For 11 crystals that contain aluminium, the table gives the mean nearest-neighbour distance, formation energy and band gap as calculated with r2SCAN. The calculations were run in VASP 6.6.1.

```
crystal,mean nearest-neighbour distance (Å),formation energy (eV/atom),band gap (eV)
MgZnAl4O8 (Cm),1.8889,-2.971,4.1
AlGa2Ag3O6 (C2/m),1.9800,-1.708,1.4
Sc3Al2GaN6 (Pmm2),2.1012,-1.538,1.3
Y3AlIn2N6 (P4mm),2.2148,-1.110,0.9
AlP (zinc blende),2.3696,-0.748,1.9
Y6AlGaC2 (R-3m),2.6354,-0.622,0.0
Al2Ga2InP5 (R3m),2.3777,-0.556,1.6
Al5Ga3Sb2As6 (Cm),2.4815,-0.465,1.1
Al2GaBiAs2 (I-4m2),2.5239,-0.307,0.7
Al3GaTe3Se (Immm),2.7834,-0.275,0.0
Al3GaSb4 (Amm2),2.6695,-0.248,0.8
```

Of all the crystals here, Al3GaSb4 has the highest formation energy (-0.248 eV/atom), while MgZnAl4O8 has the lowest (-2.971 eV/atom). Crystals with a higher formation energy mostly have a larger mean nearest-neighbour distance as well. Compare Al5Ga3Sb2As6 and Y6AlGaC2: the formation energy is higher for Al5Ga3Sb2As6 (-0.465 eV/atom, against -0.622 eV/atom), but the mean nearest-neighbour distance is smaller (2.4815 Å, against 2.6354 Å).